The table below gives the band gap and surface energy of 6 films that contain bismuth. All values were obtained from LDA calculations carried out in Quantum ESPRESSO 7.5.

```
crystal           crystal structure    film  band gap (eV)  surface energy (J/m²)
MnBi(11-20)               NiAs type   4.1 Å          0.000                    0.8
AlNi2Bi(100)                 Pmn2_1   3.9 Å          0.000                    1.3
GaInBi2(001)                  P-4m2   9.5 Å          0.000                    0.4
BiSeI(010)                     Pnma   6.3 Å          1.126                    0.5
Li2NbBiO6(11-20)                R-3   5.1 Å          1.222                    1.1
Bi2SeO2(101)                 I4/mmm  11.0 Å          1.304                    0.6
```

AlNi2Bi(100) shows the highest surface energy (1.3 J/m²) and GaInBi2(001) the lowest (0.4 J/m²). No clear relationship between the band gap and the surface energy is apparent in this table.